Results for films that contain titanium: work function, density of states near the Fermi level and mean nearest-neighbour distance

The table below lists the work function, density of states near the Fermi level and mean nearest-neighbour distance of 10 films that contain titanium, all calculated with PBEsol in the unnamed code.

| crystal | crystal structure | film | work function (eV) | DOS within 0.2 eV of the Fermi level (states/eV per atom) | mean nearest-neighbour distance (Å) |
|---|---|---|---|---|---|
| Ti3Sn(10-10) | P6_3/mmc | 10.1 Å | 4.33 | 1.44 | 2.8159 |
| Ti3Al2Mo5(010) | – | 12 Å, Al at the surface | 4.53 | 1.02 | 2.6394 |
| TiSi(010) | – | 12 Å, Ti at the surface | 3.67 | 0.69 | 2.6238 |
| Hf2Ti2Si6GeSn(100) | – | 9 Å, Sn at the surface | 4.11 | 0.55 | 2.5655 |
| TiAl5Ru6(010) | Cmmm | 12.7 Å | 4.77 | 0.88 | 2.5630 |
| TiNbAl2Ru4(10-10) | R-3m | 3.7 Å | 4.32 | 0.97 | 2.4451 |
| Ti2SeS(11-20) | P-6m2 | 9.8 Å | 3.82 | 0.82 | 2.4178 |
| Ti2Ta4C3(10-10) | – | 8 Å, Ti at the surface | 3.26 | 0.78 | 2.1170 |
| TiNb2N3(010) | Cmcm | 7.6 Å | 3.80 | 0.47 | 2.1097 |
| Ti3CrCN3(010) | Cm | 4.5 Å | 3.76 | 0.54 | 1.9603 |

The mean nearest-neighbour distance was largest for Ti3Sn(10-10) (2.8159 Å) and smallest for Ti3CrCN3(010) (1.9603 Å). The table showed a tendency for the mean nearest-neighbour distance to be larger in crystals whose density of states near the Fermi level was higher. One case ran the other way: TiNbAl2Ru4(10-10), with the higher density of states near the Fermi level (0.97 states/eV per atom against 0.69 states/eV per atom for TiSi(010)), had a mean nearest-neighbour distance of 2.4451 Å, smaller than the 2.6238 Å of TiSi(010). Hf2Ti2Si6GeSn(100) and Ti3CrCN3(010) had nearly the same density of states near the Fermi level (0.55 states/eV per atom and 0.54 states/eV per atom) but clearly different values of mean nearest-neighbour distance (2.5655 Å and 1.9603 Å).